**A comparison of densities of states near the Fermi level across crystals that contain copper**

Calculations with rSCAN, performed in Quantum ESPRESSO, provide the densities of states near the Fermi level of the 7 crystals that contain copper gathered in the following table. All calculations start from crystal structures that were first relaxed with PBEsol. Unlike the other columns, the mean atomic mass is fixed by the formula and needs no calculation.

```
crystal      structure  mean atomic mass (u)  DOS within 0.2 eV of the Fermi level (states/eV per atom)
Mg2CuO3           Immm                    27                                                       0.11
Al3Cu       Cu3Au type                    36                                                       0.33
Al3Cu            P-3m1                    36                                                       0.32
Al3Cu           P4/mmm                    36                                                       0.28
CdCuO2            P3m1                    52                                                       0.43
Al4Ni4CuIr          Cm                    60                                                       0.39
La2CuAgSi2       P-6m2                    84                                                       0.54
```

- Among these crystals, La2CuAgSi2 has the highest density of states near the Fermi level, at 0.54 states/eV per atom, while Mg2CuO3 has the lowest, at 0.11 states/eV per atom.
- A higher density of states near the Fermi level generally goes along with a higher mean atomic mass in this set.
- Not every pair follows this pattern. Although CdCuO2 has a higher density of states near the Fermi level than Al4Ni4CuIr, 0.43 states/eV per atom versus 0.39 states/eV per atom, its mean atomic mass of 52 u is lower than that of Al4Ni4CuIr, which is 60 u.